Computed distance to the site's neighbours and substitution energy of indium-doped crystals that contain tungsten

For 8 indium-doped crystals that contain tungsten, the distance to the site's neighbours and substitution energy were calculated at the r2SCAN level in VASP 6.6.1. The results are tabulated below.

| crystal | crystal structure | defect | mean distance to neighbours (Å) | substitution energy (eV) |
|---|---|---|---|---|
| TiAl6W | C2/m | In-doped, cell of 24 atoms | 2.84 | 1.198 |
| W4Si7Ge | Amm2 | In-doped, cell of 36 atoms | 2.71 | 2.235 |
| W2MoSi6 | Fmmm | In-doped, cell of 27 atoms | 2.70 | 2.321 |
| WN | P6_3mc | In-doped, cell of 32 atoms | 2.31 | 3.140 |
| WSnO4 | P2_13 | In-doped, cell of 24 atoms | 2.21 | 0.672 |
| HfWO4 | Cmmm | In-doped, cell of 24 atoms | 2.18 | -2.158 |
| MgWO4 | P2/c | In-doped, cell of 24 atoms | 2.16 | 4.170 |
| WSnO5 | C2 | In-doped, cell of 28 atoms | 2.15 | 1.839 |

No clear relation between the substitution energy and the distance to the site's neighbours was found in this table. The mean distance to the site's neighbours was 2.17 Å among the 4 crystals that contain oxygen and 2.64 Å among the rest. The distance to the site's neighbours ranged from 2.15 Å for In-doped WSnO5 to 2.84 Å for In-doped TiAl6W.